### Films with (110) faces compared by ionisation energy and band gap

We calculate the ionisation energy and band gap of 9 films with (110) faces with revTPSS in VASP 6.6.1 and collect the values in the table below. The calculations start from structures already relaxed with r2SCAN.

| crystal | crystal structure | film | ionisation energy (eV) | band gap (eV) |
|---|---|---|---|---|
| Li2SiO3(110) | Cmc2_1 | 14.0 Å | 5.743 | 4.56 |
| NaNO2(110) | Imm2 | 14.8 Å | 5.740 | 2.69 |
| InAs(110) | zinc blende | 4.3 Å | 5.125 | 1.65 |
| SrMgSe2(110) | P4/mmm | 14.8 Å | 4.451 | 1.26 |
| MgTe2(110) | Pa-3 | 5.0 Å | 5.095 | 1.21 |
| Ag4WO4(110) | I4/mmm | 9.9 Å | 4.742 | 1.06 |
| CdGeAs2(110) | I-42d | 4.2 Å | 5.373 | 1.04 |
| TaRhO4(110) | I4_1md | 9.5 Å | 6.472 | 0.64 |
| InSb(110) | zinc blende | 11.6 Å | 4.552 | 0.64 |

Of all entries, TaRhO4(110) reaches the highest ionisation energy (6.472 eV), while SrMgSe2(110) stays at the lowest (4.451 eV). Across these crystals, the ionisation energy does not follow the band gap in any clear way. Averaged over the 4 crystals that contain oxygen, the ionisation energy is 5.674 eV. The remaining crystals average 4.919 eV.